The table below lists the formation energies of 16 crystals of space group Pmmm that contain platinum, calculated with PET-OMat-S in UPET 0.3.1. The mean atomic mass follows from the formula alone and is not computed.

| crystal | mean atomic mass (u) | formation energy (eV/atom) |
|---|---|---|
| FeNiPdPt | 104 | -0.1494 |
| Zn4Cu2AuPt | 98 | -0.2353 |
| Mn2NiPt | 91 | -0.2018 |
| CoPdPtRu | 115 | 0.1398 |
| Co3PtSi8 | 50 | -0.4508 |
| MnFe3Co2Pt2 | 91 | -0.0941 |
| Fe2CoPt | 91 | -0.0963 |
| FeCo2Pt | 92 | -0.0468 |
| Fe2Ni3Pt3 | 109 | -0.1908 |
| Cu5Pt | 85 | -0.0638 |
| MnNi2Pt | 92 | -0.1377 |
| Fe3Ni4Pt | 75 | -0.0742 |
| InCuAgPt | 120 | -0.1707 |
| CoNiPt2 | 127 | -0.1014 |
| Mn2FeNi12Pt | 67 | -0.0953 |
| FeNi2Pt | 92 | -0.1084 |

Within this set, the mean atomic mass does not follow the formation energy in any clear way. The formation energy ranges from -0.4508 eV/atom for Co3PtSi8 to 0.1398 eV/atom for CoPdPtRu.

The calculations leave open whether each of these crystals can be made. Some exist only on paper.